**Computed formation energy and mean nearest-neighbour distance for crystals that contain tungsten**

For 8 crystals that contain tungsten, the table gives the formation energy and mean nearest-neighbour distance obtained from PBEsol calculations in GPAW. Unlike the other columns, the mean atomic mass comes from the formula rather than from the calculations.

| crystal | formation energy (eV/atom) | mean nearest-neighbour distance (Å) | mean atomic mass (u) |
|---|---|---|---|
| Ru2W3Mo (Amm2) | 0.17 | 2.69 | 142 |
| WPb2TeO8 (I-4) | -1.50 | 1.94 | 71 |
| W6Si2Ge (P-62m) | 0.04 | 2.58 | 137 |
| W2Si (P-31m) | 0.56 | 2.43 | 132 |
| VW3Si8 (C2/m) | -0.47 | 2.58 | 69 |
| ScWC2 (P6_3/mmc) | -0.47 | 2.19 | 63 |
| W2MoSi3Ge3 (C2) | -0.21 | 2.60 | 85 |
| Ti3Al2W3C4 (P3m1) | -0.55 | 2.22 | 66 |

The mean nearest-neighbour distance ranges from 1.94 Å for WPb2TeO8 to 2.69 Å for Ru2W3Mo. In general, a higher mean atomic mass goes with a larger mean nearest-neighbour distance in this table. The tendency does not hold for WPb2TeO8 and Ti3Al2W3C4. Of the two, WPb2TeO8 has the higher mean atomic mass (71 u against 66 u), while its mean nearest-neighbour distance is smaller: 1.94 Å against 2.22 Å.